## Reading a table of crystals that contain rubidium: mean nearest-neighbour distance, minimum direct gap and density

The mean nearest-neighbour distance, minimum direct gap and density of 9 crystals that contain rubidium appear in the table that follows. They come from calculations with PBEsol, carried out in VASP 6.6.1. We should add that the mean atomic mass comes from the formula of each crystal rather than from the calculations.

| crystal | mean nearest-neighbour distance (Å) | minimum direct gap (eV) | density (g/cm³) | mean atomic mass (u) |
|---|---|---|---|---|
| Rb2SeCl6 (Fm-3m) | 2.65 | 2.69 | 3.103 | 51 |
| RbCuH2O2 (C2) | 1.41 | 2.37 | 3.278 | 31 |
| RbKAl2Ge2O8 (P3) | 1.93 | 3.76 | 3.375 | 32 |
| Rb2SnBr6 (Fm-3m) | 2.87 | 1.12 | 4.256 | 85 |
| RbPbI2Br (Pmmm) | 3.26 | 2.06 | 4.825 | 125 |
| RbAgO (I4/mmm) | 2.29 | 1.49 | 4.859 | 70 |
| CsRb5Au2Ge8 (Pmm2) | 2.89 | 0.98 | 4.883 | 96 |
| Rb2Pd3Se4 (Fddd) | 2.71 | 0.96 | 5.646 | 90 |
| RbLaSn2O6 (I-42m) | 2.18 | 1.49 | 6.866 | 56 |

The minimum direct gap is largest for RbKAl2Ge2O8 (3.76 eV) and smallest for Rb2Pd3Se4 (0.96 eV). Crystals with a larger minimum direct gap tend, on the whole, to have a lower density. This does not hold for every pair. Although the minimum direct gap of RbLaSn2O6 (1.49 eV) is larger than that of CsRb5Au2Ge8 (0.98 eV), the density of RbLaSn2O6 is higher: 6.866 g/cm³ against 4.883 g/cm³.